## Density of states near the Fermi level, maximum atomic spin moment and degree of spin polarisation near the Fermi level of crystals that contain iron

PW91 calculations with GPAW were performed for 9 crystals that contain iron, and the resulting density of states near the Fermi level, maximum atomic spin moment and degree of spin polarisation near the Fermi level are given in the table. The crystal structures were not relaxed in these calculations but taken from a prior relaxation with LDA. The mean atomic mass is not a calculated result but follows directly from the chemical formula.

| crystal | DOS within 0.2 eV of the Fermi level (states/eV per atom) | max. spin moment of an atom (μB) | degree of spin polarisation (%) | mean atomic mass (u) |
|---|---|---|---|---|
| Fe4As (Pm-3m) | 1.10 | 3.16 | 71 | 59.7 |
| Fe4P (Pm-3m) | 1.23 | 3.15 | 33 | 50.9 |
| Fe4C (Pm-3m) | 1.11 | 2.93 | 50 | 47.1 |
| FePd (CsCl type) | 1.34 | 2.93 | 84 | 81.1 |
| Fe4N (Pm-3m) | 1.03 | 2.90 | 14 | 47.5 |
| FePt (CsCl type) | 1.25 | 2.86 | 80 | 125.5 |
| FeCo (CsCl type) | 0.77 | 2.67 | 60 | 57.4 |
| FeNi (CsCl type) | 1.49 | 2.62 | 78 | 57.3 |
| MnFe (CsCl type) | 1.02 | 1.58 | 56 | 55.4 |

The upper end of the degree of spin polarisation near the Fermi level range is occupied by FePd (84 %) and the lower end by Fe4N (14 %). As a general tendency, crystals whose mean atomic mass is higher also have a higher degree of spin polarisation near the Fermi level. One counterexample is found in Fe4As, whose mean atomic mass is higher than that of FeNi (59.7 u against 57.3 u) while its degree of spin polarisation near the Fermi level is lower (71 % against 78 %). Similar mean atomic masses are obtained for Fe4C and Fe4N (47.1 u against 47.5 u), whereas their degrees of spin polarisation near the Fermi level are clearly distinct (50 % against 14 %).